## Crystals that contain oxygen: minimum direct gaps

We calculated the minimum direct gaps of 7 crystals that contain oxygen with PBE, using CP2K. The table shows the results. All structures used here had first been relaxed with PBEsol. The mean atomic mass is taken from the formula, so it is not an output of the calculations.

```
crystal	structure	minimum direct gap (eV)	mean atomic mass (u)
Sr2ZrPbO6	Fm-3m	2.81	56.97
Zr2HfTiO8	Amm2	2.91	44.73
GaCuO2	P6_3/mmc	1.71	41.32
KLiNb2O6	R32	1.93	32.78
MoSO6	P42_12	0.32	28.00
Sr2ScNbO6	Amm2	1.79	40.91
Li2Co3SbO8	R-3m	0.90	31.46
```

The minimum direct gap and the mean atomic mass tend to rise together: a larger minimum direct gap usually goes with a higher mean atomic mass. The tendency does not hold for KLiNb2O6 and GaCuO2. Although the minimum direct gap of KLiNb2O6 is larger (1.93 eV against 1.71 eV), its mean atomic mass is lower (32.78 u against 41.32 u).